Density of states near the Fermi level and degree of spin polarisation near the Fermi level of crystals that contain titanium

The values below are calculated with PBE in Quantum ESPRESSO and cover the density of states near the Fermi level and degree of spin polarisation near the Fermi level of 8 crystals that contain titanium. All crystal structures are relaxed beforehand with PBEsol. We take the mean atomic mass from the formula, so it does not depend on the calculations.

```
crystal    structure  DOS within 0.2 eV of the Fermi level (states/eV per atom)  mean atomic mass (u)  degree of spin polarisation (%)
La2TiFeO6        R-3                                                       0.31                 47.75                              100
ScTiAl2O6      P-3m1                                                       0.19                 24.28                              100
Ti2Se2O        P-6m2                                                       0.83                 53.94                               40
ZrTi2PbO6      I-42m                                                       0.54                 49.02                               37
TiPt4Mo        F-43m                                                       0.98                154.02                               15
TiWCN           P3m1                                                       0.32                 64.43                               12
Ti3Ga          Fm-3m                                                       1.13                 53.33                                9
Ti2CoCu       P4/mmm                                                       1.22                 54.55                                2
```

The density of states near the Fermi level mostly decreases as the degree of spin polarisation near the Fermi level increases: a higher degree of spin polarisation near the Fermi level usually comes with a lower density of states near the Fermi level. The tendency does not hold for Ti2Se2O and TiWCN. With a degree of spin polarisation near the Fermi level of 40 %, Ti2Se2O exceeds TiWCN (12 %) in this respect, but its density of states near the Fermi level of 0.83 states/eV per atom is higher than that of TiWCN, which is 0.32 states/eV per atom. The mean degree of spin polarisation near the Fermi level is 69 % among the 4 crystals that contain oxygen and 10 % among the others.